## Effective electron mass, effective hole mass and band gap calculated for single layers

This table records the calculated effective electron mass, effective hole mass and band gap for 9 single layers. All calculations were done with LAK in VASP.

```
crystal,electron mass (mₑ),hole mass (mₑ),band gap (eV)
W3MoTe8,0.3,0.430,1.103
AlInO3,0.5,4.930,1.162
SrBiSe2F,0.1,0.127,1.185
W3MoO8,0.4,0.793,1.315
Bi2TeSeS,0.1,0.293,1.559
W3MoSe8,0.4,0.459,1.574
W3MoS8,0.3,2.279,1.747
SrBiO2F,0.2,0.523,1.913
GeS2,0.3,0.756,2.122
```

The largest effective hole mass in the table was found for AlInO3 (4.930 mₑ), the smallest effective hole mass for SrBiSe2F (0.127 mₑ). Crystals with a larger effective electron mass mostly had a larger effective hole mass as well. The tendency did not hold for W3MoSe8 and W3MoS8. Although the effective electron mass of W3MoSe8 was larger (0.4 mₑ, compared with 0.3 mₑ), its effective hole mass came out smaller (0.459 mₑ, compared with 2.279 mₑ). The 3 crystals that contain oxygen had a mean effective hole mass of 2.082 mₑ, against 0.724 mₑ for the remaining crystals.